**A table of longitudinal speed of sound, bulk modulus and shear modulus for crystals that contain potassium**

Take 11 crystals that contain potassium. Their longitudinal speed of sound, bulk modulus and shear modulus were worked out with PET-MAD-S 1.6 in UPET 0.3.1, and that is what the table shows.

```
crystal,structure,longitudinal speed of sound (km/s),bulk modulus (GPa),shear modulus (GPa)
CsKICl,R3m,2.6,13.45,6.8
K4HgAsP,R3m,3.0,17.11,7.3
K4ZnAs2,R-3m,3.5,17.49,9.2
KHCl2,I4/mcm,3.9,17.49,9.8
K4BeAsP,R3m,3.9,19.18,8.1
KMg2Ga,F-43m,3.4,23.76,3.8
KSr2AsCl2,P-6m2,3.7,26.50,12.1
KNaNiF6,F-43m,3.7,28.51,12.3
K2AlF5,P4/mmm,5.1,36.15,22.5
RbKAlAgF6,F-43m,4.5,56.74,19.2
KNaAu4,P6_3mc,3.1,68.62,24.8
```

Of all the crystals here, the shear modulus is highest for KNaAu4 (24.8 GPa) and lowest for KMg2Ga (3.8 GPa). Looking across the table, a higher bulk modulus tends to come with a higher shear modulus. The tendency does not hold for every pair. KMg2Ga has the higher bulk modulus (23.76 GPa against 17.49 GPa for K4ZnAs2), yet its shear modulus of 3.8 GPa is lower than that of K4ZnAs2, at 9.2 GPa.